Mean nearest-neighbour distance, electron affinity and band gap across films with (10-10) faces

The table below has 8 films with (10-10) faces in it. The columns are mean nearest-neighbour distance, electron affinity and band gap. None of it is measured. It all comes from PBE runs in the unnamed code.

```
crystal,crystal structure,film,mean nearest-neighbour distance (Å),electron affinity (eV),band gap (eV)
Al5GaAs6(10-10),P31m,18.2 Å,2.4621,3.905,1.302
AlGa2In3As3P3(10-10),P31m,6.2 Å,2.4516,4.397,0.913
AlAs(10-10),wurtzite,10.4 Å,2.4400,3.768,1.573
AlP(10-10),wurtzite,10.1 Å,2.3347,3.859,1.845
Zn4CdO5(10-10),–,"14 Å, Cd at the surface",1.9968,4.550,0.442
V2Tl4O7(10-10),P-3m1,10.5 Å,1.9857,2.996,2.773
MgZn3CdHgO6(10-10),–,"10 Å, Hg at the surface",1.9726,4.785,1.239
ZnO(10-10),wurtzite,14.2 Å,1.9522,4.946,0.848
```

Which crystal has the largest electron affinity? That's ZnO(10-10), at 4.946 eV. The smallest belongs to V2Tl4O7(10-10), at 2.996 eV. Put the band gap next to the electron affinity. Mostly, when one goes up, the other goes down. But look at AlP(10-10) and AlAs(10-10). AlP(10-10) has the larger band gap, 1.845 eV against 1.573 eV. Yet its electron affinity is larger: 3.859 eV against 3.768 eV. Now group them. Crystals that contain zinc: 3 of them, mean electron affinity 4.760 eV. All the others: mean electron affinity 3.785 eV.